**Computed density of states near the Fermi level, degree of spin polarisation near the Fermi level and maximum atomic spin moment for crystals that contain chromium**

Calculated values of the density of states near the Fermi level, degree of spin polarisation near the Fermi level and maximum atomic spin moment are reported for 6 crystals that contain chromium. GPAW was used throughout, with WC as the method. Prior to these calculations, all structures were relaxed at the PBEsol level.

```
crystal           DOS within 0.2 eV of the Fermi level (states/eV per atom)  degree of spin polarisation (%)  max. spin moment of an atom (μB)
CrSe (NiAs type)                                                      0.725                            44.12                               2.9
CrMoN2 (R-3m)                                                         0.628                            37.52                               2.4
CrMoN2 (P4/mmm)                                                       0.743                            10.41                               2.2
HfTiCrN3 (I4mm)                                                       0.353                            11.17                               2.1
Ta2CrC3 (P-3m1)                                                       0.384                            19.65                               1.6
NbCrSiC (R3m)                                                         0.946                             7.24                               0.2
```

Crystals with a larger maximum atomic spin moment tend to have a higher degree of spin polarisation near the Fermi level as well. Contrary to this tendency, CrMoN2 (P4/mmm) has a larger maximum atomic spin moment than Ta2CrC3 (2.2 μB against 1.6 μB), while its degree of spin polarisation near the Fermi level is lower (10.41 % against 19.65 %). The degree of spin polarisation near the Fermi level ranges from 7.24 % for NbCrSiC to 44.12 % for CrSe.